Crystals of two elements: computed volume per atom, basal-plane Drude plasma energy and product of resistivity and mean free path

The calculations covered 9 crystals of two elements. They were done in VASP with PBE. The table records the volume per atom, basal-plane Drude plasma energy and product of resistivity and mean free path for each.

| crystal | structure | volume per atom (Å³) | basal-plane Drude plasma energy (eV) | resistivity × mean free path (×10⁻¹⁶ Ω m²) |
|---|---|---|---|---|
| SnPb | P4/mmm | 30.06 | 9.070 | 8.421 |
| LiBi | P4/mmm | 24.06 | 9.303 | 10.122 |
| LuAg2 | I4/mmm | 20.71 | 5.019 | 16.303 |
| Ag2Pt | I4/mmm | 16.86 | 7.470 | 9.174 |
| TiAl5 | P-62m | 16.53 | 4.626 | 11.387 |
| TiW2 | I4/mmm | 16.13 | 6.842 | 6.890 |
| CuPt | P4/nmm | 13.83 | 7.067 | 7.753 |
| NiCu | WC type | 11.35 | 5.648 | 6.954 |
| TaC2 | P6/mmm | 9.23 | 9.934 | 4.588 |

SnPb had the largest volume per atom in the table, 30.06 Å³. TaC2 had the smallest, 9.23 Å³. Volume per atom and product of resistivity and mean free path tended to rise together. A larger volume per atom usually came with a larger product of resistivity and mean free path. SnPb went against this. Its volume per atom was larger than that of TiAl5 (30.06 Å³ against 16.53 Å³). Yet its product of resistivity and mean free path was smaller: 8.421 ×10⁻¹⁶ Ω m² against 11.387 ×10⁻¹⁶ Ω m².